Gap between filled and empty levels and maximum atomic spin moment of point defects in crystals that contain iron

For 6 point defects in crystals that contain iron we compute the gap between filled and empty levels and maximum atomic spin moment with PBE, using VASP, and collect the results in the table below.

```
crystal     crystal structure                                                                     defect  gap between filled and empty levels (eV)  max. spin moment of an atom (μB)
NbFeO4                   Cmmm                                        Fe-on-Nb antisite, cell of 36 atoms                                      0.13                              3.91
SrFe2P4O14                P-1                                 Fe vacancy (site 2 of 2), cell of 41 atoms                                      0.03                              3.82
Cr3FeO6                    R3                                          Li interstitial, cell of 41 atoms                                      0.00                              3.73
FeSe2                    Pnnm                                        Fe-on-Se antisite, cell of 24 atoms                                      0.07                              2.36
FeS2                     Pnnm  Fe-on-S antisite, +2% biaxial strain in the (001) plane, cell of 24 atoms                                      0.27                              2.15
FeTeSe                 Pmn2_1                                                                     25% Mn                                      0.00                              1.47
```

We find no clear connection between the maximum atomic spin moment and the gap between filled and empty levels of these crystals. The 3 crystals that contain oxygen have a mean maximum atomic spin moment of 3.82 μB, the others one of 1.99 μB.